We begin with a table of 7 crystals of space group Pnma, giving the density and mean nearest-neighbour distance of each as calculated with MACE-MPA-0+D3(BJ) in the program MACE.

```
crystal,density (g/cm³),mean nearest-neighbour distance (Å)
CsPbCl3,4.460,2.972
InSeBr,4.960,2.697
SbSI,5.223,2.708
Y3NbO7,5.305,2.109
Sb2Se3,5.829,2.690
Gd2Se2O,7.433,2.498
CdSnO3,7.531,2.115
```

The mean nearest-neighbour distance is largest for CsPbCl3 (2.972 Å) and smallest for Y3NbO7 (2.109 Å). Crystals with a larger mean nearest-neighbour distance tend, on the whole, to have a lower density. Compare Gd2Se2O with Y3NbO7: Gd2Se2O has the larger mean nearest-neighbour distance, 2.498 Å as against 2.109 Å, and yet its density (7.433 g/cm³) is higher than that of Y3NbO7 (5.305 g/cm³). Y3NbO7 and CdSnO3 have almost the same mean nearest-neighbour distance, 2.109 Å and 2.115 Å, but clearly different densities: 5.305 g/cm³ and 7.531 g/cm³.